**Calculated Poisson's ratio, density and volume per atom of crystals of space group I-42d**

We calculated the Poisson's ratio, density and volume per atom of 6 crystals of space group I-42d with GFN1-xTB, using tblite 0.8.0. The values are collected below.

| crystal | Poisson's ratio | density (g/cm³) | volume per atom (Å³) |
|---|---|---|---|
| B2PN | 0.171 | 3.19 | 8.678 |
| Al2AsP | 0.289 | 3.09 | 21.446 |
| Si2PbN4 | 0.294 | 6.04 | 12.535 |
| GaAlAs2 | 0.296 | 4.49 | 22.814 |
| AlInP2 | 0.308 | 3.56 | 23.743 |
| In2AsP | 0.352 | 5.11 | 27.244 |

There is a general tendency for the Poisson's ratio to be higher in crystals where the volume per atom is larger. The tendency does not hold for Al2AsP and Si2PbN4. With a volume per atom of 21.446 Å³ against 12.535 Å³, Al2AsP still has a Poisson's ratio of 0.289, which is lower than the 0.294 of Si2PbN4. The Poisson's ratio is highest for In2AsP and lowest for B2PN, with values of 0.352 and 0.171.